Single layers: band gap and mean nearest-neighbour distance

Using GPAW at the PBE level, we have calculated the band gap and mean nearest-neighbour distance of 11 single layers, and the table below sets them side by side.

| crystal | band gap (eV) | mean nearest-neighbour distance (Å) |
|---|---|---|
| MgCdBr4 | 3.4 | 2.730 |
| GaGeSbTe4 | 0.0 | 2.913 |
| YScNb2Se12 | 0.0 | 2.571 |
| VReSe4 | 1.0 | 2.491 |
| Pt2SnSe6 | 1.0 | 2.550 |
| ReSeS | 0.0 | 2.452 |
| ZnNiPCl | 0.0 | 2.278 |
| GaAgSeS | 0.0 | 2.473 |
| WMoO4 | 1.1 | 2.035 |
| Nb3Se2S4 | 0.0 | 2.508 |
| Al2Ga4Se3S3 | 2.2 | 2.386 |

The mean nearest-neighbour distance is largest for GaGeSbTe4, where it reaches 2.913 Å, and smallest for WMoO4, where it comes to 2.035 Å. Within this set of crystals, the mean nearest-neighbour distance and the band gap vary without any clear connection between them.